Crystals of three elements: minimum optical phonon frequency, elastic constant C12, elastic constant C33 and longitudinal speed of sound

The table covers 9 crystals of three elements. Their minimum optical phonon frequency, elastic constant C12, elastic constant C33 and longitudinal speed of sound were not measured but calculated, using PET-OMat-S as implemented in UPET 0.3.1.

```
crystal,structure,min. optical phonon at Γ (cm⁻¹),C12 (GPa),C33 (GPa),longitudinal speed of sound (km/s)
Ga7Sb6P,R3m,26.29,27.5,98.59,4.1
CoNi4Cu5,P-6m2,37.53,144.5,320.23,5.5
Ta2NbP3,P-3m1,56.22,109.7,233.54,5.4
Al2CuPt,P4mm,85.11,73.0,165.68,4.3
CuAg2Ir3,P3m1,18.50,148.5,276.19,4.2
Ni2PdPt,I4/mmm,115.00,155.3,239.71,4.8
HfMoN2,P-3m1,134.94,114.4,574.01,6.5
Li2AgN,P4/mmm,109.46,7.6,193.85,4.7
Mn3FeNi4,P4/mmm,88.46,69.0,198.88,5.3
```

In most pairs of crystals, the one with the higher elastic constant C12 also had the higher elastic constant C33. Ni2PdPt and HfMoN2 did not fit this. The elastic constant C12 of Ni2PdPt was higher (155.3 GPa against 114.4 GPa), but its elastic constant C33, 239.71 GPa, was lower than the 574.01 GPa of HfMoN2. Of all entries, HfMoN2 had the highest elastic constant C33, at 574.01 GPa, and Ga7Sb6P the lowest, at 98.59 GPa.